Computed density, effective hole mass and minimum direct gap for crystals that contain indium

We calculated the density, effective hole mass and minimum direct gap of 7 crystals that contain indium with LDA, using GPAW, and collected the results in the table below.

```
crystal            density (g/cm³)  hole mass (mₑ)  minimum direct gap (eV)
Al2GaInP4 (P-42m)              3.6            0.27                     1.50
Al2InAs2P (Imm2)               4.2            0.22                     1.50
Al3InAs4 (Pm)                  4.4            0.22                     1.20
InBN2 (P-4m2)                  6.6            0.34                     0.95
InI (Cmcm)                     6.1            0.15                     0.81
AlGa2InAs4 (Cm)                5.1            0.09                     0.49
AlIn2Sb3 (Imm2)                5.5            0.06                     0.30
```

There is a clear tendency here. Where the effective hole mass is larger, the minimum direct gap is usually larger too. InBN2 and Al2InAs2P run the other way. The effective hole mass of InBN2, at 0.34 mₑ, is larger than the 0.22 mₑ of Al2InAs2P, yet the minimum direct gap of InBN2 is smaller, at 0.95 eV against 1.50 eV.